A table of crystals of three elements: effective electron mass and minimum direct gap

For each of 19 crystals of three elements, the table gives the effective electron mass and minimum direct gap, computed with PBE+D3 using the SIESTA code. Before any of these values were calculated, the structures were relaxed using PBEsol.

\begin{tabular}{lrr}
\hline
crystal & electron mass (mₑ) & minimum direct gap (eV) \\
\hline
MgSiN2 (Pna2\_1) & 0.35 & 4.6 \\
K2Si2O5 (I4\_1/a) & 0.51 & 4.6 \\
Al3InO6 (R3) & 0.36 & 3.8 \\
Sr2SnO4 (I4/mmm) & 0.36 & 3.2 \\
Ge2SiN4 (P2\_1/m) & 0.36 & 2.9 \\
AlGa3O6 (Cm) & 0.27 & 2.7 \\
AlInO3 (R3c) & 0.28 & 2.5 \\
Cd2HgF6 (Immm) & 0.36 & 2.2 \\
Ga4GeO8 (C2/m) & 0.26 & 2.2 \\
Na2Ag3Cl5 (C2/m) & 0.33 & 2.1 \\
Zn5SeS4 (R3m) & 0.17 & 2.0 \\
ZnSiO3 (Cm) & 0.32 & 1.1 \\
Ba2CaAs2 (Cmc2\_1) & 0.37 & 1.0 \\
Ge3SnO8 (Immm) & 0.20 & 1.0 \\
Ga4InN5 (R-3m) & 0.23 & 1.0 \\
LiCuS (P4\_2/mmc) & 0.13 & 0.7 \\
CdSnO3 (R32) & 0.15 & 0.7 \\
Al2In3As5 (Imm2) & 0.05 & 0.6 \\
AlGa4Sb5 (R3m) & 0.02 & 0.3 \\
\hline
\end{tabular}

K2Si2O5 has the largest effective electron mass in the table, 0.51 mₑ, and AlGa4Sb5 the smallest effective electron mass, 0.02 mₑ. Where the minimum direct gap is larger, the effective electron mass is usually larger as well. The trend is not without exceptions. The minimum direct gap of AlGa3O6 is larger than that of Ba2CaAs2, 2.7 eV compared with 1.0 eV, but the effective electron mass of AlGa3O6 is smaller: 0.27 mₑ against 0.37 mₑ.